**Computed values: minimum direct gaps of crystals that contain nitrogen**

In this example, Quantum ESPRESSO 7.5 and LDA were used to calculate the minimum direct gaps for 9 crystals that contain nitrogen, and the results are collected in the table below. As a preparation step, all crystal structures were relaxed with PBE+D3(BJ). Keep in mind that the mean atomic mass needs no calculation of this kind, since the formula already fixes it.

```json
[
  {"crystal": "HfBrN (R-3m)", "minimum direct gap (eV)": 2.3, "mean atomic mass (u)": 91},
  {"crystal": "ZrIN (R-3m)", "minimum direct gap (eV)": 1.7, "mean atomic mass (u)": 77},
  {"crystal": "ZrNCl (R-3m)", "minimum direct gap (eV)": 2.1, "mean atomic mass (u)": 47},
  {"crystal": "InAlN2 (P3m1)", "minimum direct gap (eV)": 1.1, "mean atomic mass (u)": 42},
  {"crystal": "Al2B4SbN5 (Amm2)", "minimum direct gap (eV)": 0.6, "mean atomic mass (u)": 24},
  {"crystal": "B2PN (Cmm2)", "minimum direct gap (eV)": 0.8, "mean atomic mass (u)": 17},
  {"crystal": "B4PN3 (Pmm2)", "minimum direct gap (eV)": 1.1, "mean atomic mass (u)": 15},
  {"crystal": "AlB5N6 (P-62m)", "minimum direct gap (eV)": 3.7, "mean atomic mass (u)": 14},
  {"crystal": "AlB7N8 (Cmm2)", "minimum direct gap (eV)": 3.9, "mean atomic mass (u)": 13}
]
```

Among these crystals, AlB7N8 has the largest minimum direct gap (3.9 eV). The smallest value, 0.6 eV, is found for Al2B4SbN5. Next, look at minimum direct gap against mean atomic mass. Here the values do not follow any clear pattern.